Let's start with the table. It holds the ionisation energy and minimum direct gap of 7 films that contain aluminium, all computed with HSEsol in VASP. We took the structures as relaxed with HSE06 and did not relax them again.

| crystal | crystal structure | film | ionisation energy (eV) | minimum direct gap (eV) |
|---|---|---|---|---|
| Al4GaAsP4(010) | Cm | 5.8 Å | 6.02 | 1.24 |
| InAlN2(010) | Pna2_1 | 13.3 Å | 6.26 | 2.47 |
| ZnAlNO(100) | Pca2_1 | 8.2 Å | 6.30 | 3.14 |
| NbAlO4(010) | P2_12_12 | 9.9 Å | 7.69 | 3.90 |
| CaAl2O4(010) | P2_1/m | 9.4 Å | 6.41 | 5.42 |
| Al4Sb2AsP(010) | Cm | 6.2 Å | 5.66 | 0.74 |
| Al2CuAgTe4(100) | I-42m | 12.1 Å | 5.67 | 1.39 |

In general, a larger minimum direct gap comes with a higher ionisation energy in this table, with some exceptions. Not every pair fits. For CaAl2O4(010) the minimum direct gap is 5.42 eV and for NbAlO4(010) it is 3.90 eV, so CaAl2O4(010) is ahead there. Its ionisation energy, however, is lower: 6.41 eV for CaAl2O4(010), 7.69 eV for NbAlO4(010). If we split the table, the 3 crystals that contain oxygen average 6.80 eV in ionisation energy, and the others average 5.90 eV.